## Calculated substitution energy and density of states near the Fermi level for point defects in crystals that contain indium

The table lists substitution energy and density of states near the Fermi level for 9 point defects in crystals that contain indium. All values were calculated with r2SCAN in GPAW 26.7.0.

```
crystal     crystal structure                      defect  substitution energy (eV)  DOS within 0.4 eV of the Fermi level (states/eV per atom)
Ga2InSb2As               P3m1  Te-doped, cell of 24 atoms                     −0.10                                                      0.114
AlIn2Sb2As               P3m1   S-doped, cell of 24 atoms                     −0.47                                                      0.135
InAuTe2                   R3m  Br-doped, cell of 28 atoms                      0.08                                                      0.178
InBP2                     R3m   S-doped, cell of 28 atoms                     −0.26                                                      0.187
In3Bi3S8                 R-3m  Zn-doped, cell of 28 atoms                     −0.16                                                      0.203
GaIn2Te3                P-3m1   I-doped, cell of 24 atoms                     −0.01                                                      0.403
AlIn                   P4/mmm  Zn-doped, cell of 32 atoms                      0.03                                                      0.415
Li2InNi                 F-43m  Au-doped, cell of 32 atoms                     −0.59                                                      0.435
AgInTe2                  R-3m  Hg-doped, cell of 28 atoms                      0.93                                                      0.447
```

The substitution energy ranges from −0.59 eV for Au-doped Li2InNi to 0.93 eV for Hg-doped AgInTe2. No clear link between density of states near the Fermi level and substitution energy appears here. Of the crystals listed, 3 contain tellurium. For them the substitution energy averages 0.33 eV. The remaining crystals average −0.26 eV. Neutral defects only. Exchanged atoms come from or go to the pure elements.